This table holds mean nearest-neighbour distance and minimum optical phonon frequency for 11 crystals that contain phosphorus. The values come from PET-OMAD-S+D3(BJ) calculations in UPET.

```
crystal,structure,mean nearest-neighbour distance (Å),min. optical phonon at Γ (cm⁻¹)
Al5AsP4,I-4,2.3564,126.48
Al2PN,P3m1,2.0360,82.51
GaAlP2,R3m,2.3395,81.50
Al2AsP,R3m,2.3713,75.35
NaSrIn3P4,P-43m,2.6176,61.97
AlInAsP,R3m,2.4470,57.94
SiPbP2,R3m,2.3293,47.89
Al5GaSb2P4,Cm,2.3918,44.14
B2PN,Cmm2,1.5535,-47.44
NaPTeSe,P3m1,2.5457,-74.87
B4PN3,Imm2,1.5079,-188.80
```

Across these entries, minimum optical phonon frequency and mean nearest-neighbour distance vary without a clear connection. The mean nearest-neighbour distance is largest for NaSrIn3P4 (2.6176 Å) and smallest for B4PN3 (1.5079 Å). Imaginary frequencies are listed as negative values. Any such value means the structure is not stable as given. Calculations of this kind do not show whether all of these crystals can be made, and some exist only on paper.